Minimum optical phonon frequency, elastic constant C12 and transverse speed of sound in a set of crystals of two elements

I used UPET 0.3.1 with PET-OMat-S to calculate the minimum optical phonon frequency, elastic constant C12 and transverse speed of sound of 8 crystals of two elements, and the table lists the results.

```
crystal,structure,min. optical phonon at Γ (cm⁻¹),C12 (GPa),transverse speed of sound (km/s)
VMo3,Fm-3m,214.9,151.34,3.15
FeW3,Fm-3m,129.7,208.94,2.18
SiO2,P3_121,118.2,7.16,4.14
ScIr3,Cu3Au type,114.3,173.63,2.51
Nb4Sn3,I4/mmm,67.3,112.33,2.69
LaSm,R-3m,33.4,18.16,1.41
Cd3Sb2,Pn-3m,-38.0,38.67,0.64
Ti2Ta,cubic Laves,-97.3,101.85,1.20
```

At 4.14 km/s, the transverse speed of sound of SiO2 is the highest in the set. The lowest transverse speed of sound belongs to Cd3Sb2, with 0.64 km/s. A higher minimum optical phonon frequency usually goes together with a higher transverse speed of sound in this table. FeW3 does not fit this tendency: its minimum optical phonon frequency is higher than that of Nb4Sn3 (129.7 cm⁻¹ against 67.3 cm⁻¹), yet its transverse speed of sound is lower (2.18 km/s against 2.69 km/s). As is customary, imaginary phonon frequencies appear in this table with a negative sign. A structure that has one is not stable in its present form.